### Crystals that contain nickel: density and mean nearest-neighbour distance

The following table gives density and mean nearest-neighbour distance for 15 crystals that contain nickel. The values were obtained from PBE calculations performed with SIESTA 5.4.2. The mean atomic mass requires no calculation beyond the formula and is given for reference.

```
crystal,structure,density (g/cm³),mean nearest-neighbour distance (Å),mean atomic mass (u)
NiPtAs,P4/nmm,12.28,2.46,110
Ni2HgPb,P-6m2,11.89,2.67,131
NiIrGe2,Pmn2_1,10.85,2.44,99
NiPd2PtGe4,Pm,9.71,2.49,95
In2Ni3,R-3m,8.68,2.59,81
FeCoNi,Pmm2,8.58,2.48,58
NiH,rock salt,7.76,1.86,30
CoNi3SiGe3,Pm,7.52,2.34,60
CoNiSi,Pnma,7.41,2.32,49
NiSe,rock salt,7.12,2.52,69
NiPdSi2,Pm,6.68,2.36,55
Co2NiSi3,P-3m1,6.56,2.41,43
CoNi2RuSi4,Pm,6.42,2.33,49
Al8Ni5Cu2Ru,Cmmm,6.10,2.52,46
La2Al8Ni,P4/mmm,4.16,2.83,50
```

Crystals with a higher mean atomic mass tend to have a higher density as well. La2Al8Ni and NiH run against this tendency. The mean atomic mass of La2Al8Ni is higher (50 u against 30 u), yet its density is lower (4.16 g/cm³ against 7.76 g/cm³). Density is the mean atomic mass divided by the volume per atom. For La2Al8Ni, the heavier atoms are outweighed by a larger volume per atom, 20.03 Å³ compared with 6.39 Å³ for NiH, and La2Al8Ni is therefore the less dense crystal. The density ranges from 4.16 g/cm³ for La2Al8Ni to 12.28 g/cm³ for NiPtAs.